## Computed volume per atom, density of states near the Fermi level and density for a set of crystals of space group P4/nmm

In what follows, 12 crystals of space group P4/nmm are compared by their volume per atom, density of states near the Fermi level and density, all calculated with LDA in GPAW 26.7.0.

| crystal | volume per atom (Å³) | DOS within 0.2 eV of the Fermi level (states/eV per atom) | density (g/cm³) |
|---|---|---|---|
| Ta2Cu3 | 13.55 | 0.723 | 13.54 |
| MnGaSn | 16.19 | 0.737 | 8.32 |
| ZrTaN | 13.79 | 0.456 | 11.48 |
| SnO | 16.30 | 0.073 | 6.86 |
| HfSiTe | 20.34 | 0.167 | 9.10 |
| TiAu | 16.11 | 0.501 | 12.62 |
| WMo | 15.17 | 0.538 | 15.32 |
| LaAgPb2 | 25.81 | 0.523 | 10.64 |
| TiTaN | 12.17 | 0.479 | 11.05 |
| YTiGe | 19.72 | 1.076 | 5.88 |
| NiS | 15.00 | 1.028 | 5.02 |
| ScFeAsO | 12.95 | 0.499 | 6.14 |

Judging from this table, the density of states near the Fermi level says little about the density. TiAu and ScFeAsO have nearly the same density of states near the Fermi level (0.501 states/eV per atom and 0.499 states/eV per atom) but clearly different densities (12.62 g/cm³ and 6.14 g/cm³). The density of states near the Fermi level ranges from 0.073 states/eV per atom for SnO to 1.076 states/eV per atom for YTiGe.